## Table of densities of states near the Fermi level for crystals of space group P-6m2

For 6 crystals of space group P-6m2, the densities of states near the Fermi level given here come from rVV10 calculations run in Quantum ESPRESSO. Before these calculations, all structures had been relaxed with PBE+D3(BJ). Values of mean atomic mass come from the chemical formula rather than from the calculations.

| crystal | mean atomic mass (u) | DOS within 0.2 eV of the Fermi level (states/eV per atom) |
|---|---|---|
| ReSeS | 99.08 | 0.8 |
| MoPI | 84.61 | 0.7 |
| PtMoS4 | 69.88 | 0.5 |
| ReMoS4 | 68.40 | 0.6 |
| TaMoS4 | 67.52 | 0.4 |
| ScB3N4 | 16.68 | 0.3 |

In general, the density of states near the Fermi level is higher where the mean atomic mass is higher. Compare PtMoS4 with ReMoS4: the mean atomic mass is 69.88 u against 68.40 u, while the density of states near the Fermi level is 0.5 states/eV per atom against 0.6 states/eV per atom, so the density of states near the Fermi level of PtMoS4 is lower despite its higher mean atomic mass.